I calculated the minimum direct gaps of 7 crystals that contain sulfur with WC, using GPAW, and the table lists the results. Before these calculations I relaxed the crystal structures with a different method, LDA. Mean atomic masses are taken from the formula of each crystal. They are not calculated results. I cannot tell from these calculations whether every one of these crystals can be made. Some are known only on paper.

| crystal | structure | mean atomic mass (u) | minimum direct gap (eV) |
|---|---|---|---|
| Li2SO3 | Cc | 16 | 4.9 |
| MgS | P6_3mc | 28 | 3.4 |
| Cs4WSO6 | P3 | 70 | 2.3 |
| BaS | rock salt | 85 | 2.0 |
| Li2SnBiAsS6 | P3 | 55 | 1.3 |
| Tl2SnBiAsS6 | P3 | 91 | 0.9 |
| Ag3SbS3 | R3c | 77 | 0.7 |

On the whole, the minimum direct gap is smaller where the mean atomic mass is higher. Compare Cs4WSO6 and Li2SnBiAsS6. Although the mean atomic mass of Cs4WSO6 (70 u) is higher than that of Li2SnBiAsS6 (55 u), the minimum direct gap of Cs4WSO6 (2.3 eV) is larger than that of Li2SnBiAsS6 (1.3 eV). The minimum direct gap ranges from 0.7 eV for Ag3SbS3 to 4.9 eV for Li2SO3.